Films that contain indium: mean nearest-neighbour distance and band gap

The table lists the mean nearest-neighbour distance and band gap of 12 films that contain indium, calculated with PBEsol in VASP.

\begin{tabular}{lrrrr}
\hline
crystal & crystal structure & film & mean nearest-neighbour distance (Å) & band gap (eV) \\
\hline
In3As2P(100) & I-4m2 & 4.3 Å & 2.542 & 1.475 \\
KInI2(010) & – & 12 Å, K at the surface & 3.340 & 1.317 \\
Ga2InAs3(010) & Cmc2\_1 & 7.1 Å & 2.447 & 1.020 \\
InBSb2(11-20) & P3m1 & 4.0 Å & 2.349 & 0.638 \\
AlInCoAg(110) & – & 8 Å, In at the surface & 2.518 & 0.000 \\
In2Pd(010) & – & 7 Å, In at the surface & 2.813 & 0.000 \\
InTe(001) & rock salt & 9.2 Å & 3.057 & 0.000 \\
Ga2InAu3(001) & – & 9 Å, In at the surface & 2.646 & 0.000 \\
GaInTe2(11-20) & R-3m & 6.3 Å & 2.806 & 0.000 \\
InN(001) & rock salt & 7.0 Å & 2.307 & 0.000 \\
InGe2(0001) & – & 8 Å, Ge at the surface & 3.015 & 0.000 \\
InBi(110) & zinc blende & 7.1 Å & 2.910 & 0.000 \\
\hline
\end{tabular}

The mean nearest-neighbour distance ranges from 2.307 Å for InN(001) to 3.340 Å for KInI2(010). The mean nearest-neighbour distance does not follow the band gap in any clear way here.